# Computed formation energy, density and mean nearest-neighbour distance of crystals that contain silicon

The formation energy, density and mean nearest-neighbour distance in the following table are calculated values. They were obtained with PET-MAD-S 1.6 in UPET 0.3.1 for 16 crystals that contain silicon.

```
crystal     structure  formation energy (eV/atom)  density (g/cm³)  mean nearest-neighbour distance (Å)
WSiGe            C2/m                      -0.075             11.1                                2.608
ZrPt3Si3Ge         Pm                      -0.566             10.7                                2.490
TaSi2          I4/mmm                      -0.376              9.2                                2.650
InSiPb       P6_3/mmc                       0.431              7.8                                3.055
HfSiTe4        Cmc2_1                      -0.499              6.6                                2.694
YHfCu2Si4        P4mm                      -0.464              6.4                                2.547
HfTiSi4          F222                      -0.477              6.2                                2.583
SiGe2C           P3m1                       0.421              4.8                                2.102
Si3Ge4Sn3         R3m                       0.101              4.8                                2.495
SiGe4           I-4m2                       0.005              4.7                                2.431
TaSi7C8           R3m                      -0.259              4.5                                1.898
Si2SnN4            Pm                      -0.625              4.5                                1.792
TiVSi4           F222                      -0.483              4.5                                2.487
Si3Ge4Sn           Cm                       0.071              4.4                                2.431
Si4SnC3            Pm                       0.585              4.1                                1.860
Si5C7              Cm                       0.419              2.9                                1.699
```

As a tendency, a crystal with a higher density also has a larger mean nearest-neighbour distance. WSiGe and InSiPb go against this tendency. The density is 11.1 g/cm³ for WSiGe and 7.8 g/cm³ for InSiPb, so it is higher for WSiGe, but the mean nearest-neighbour distance of WSiGe is smaller: 2.608 Å compared with 3.055 Å.

The tendency is broken once more by ZrPt3Si3Ge and HfSiTe4. Although the density of ZrPt3Si3Ge is higher (10.7 g/cm³ against 6.6 g/cm³), the mean nearest-neighbour distance of ZrPt3Si3Ge is smaller, with 2.490 Å against 2.694 Å. Of all crystals in the table, InSiPb has the largest mean nearest-neighbour distance (3.055 Å), and Si5C7 has the smallest mean nearest-neighbour distance (1.699 Å).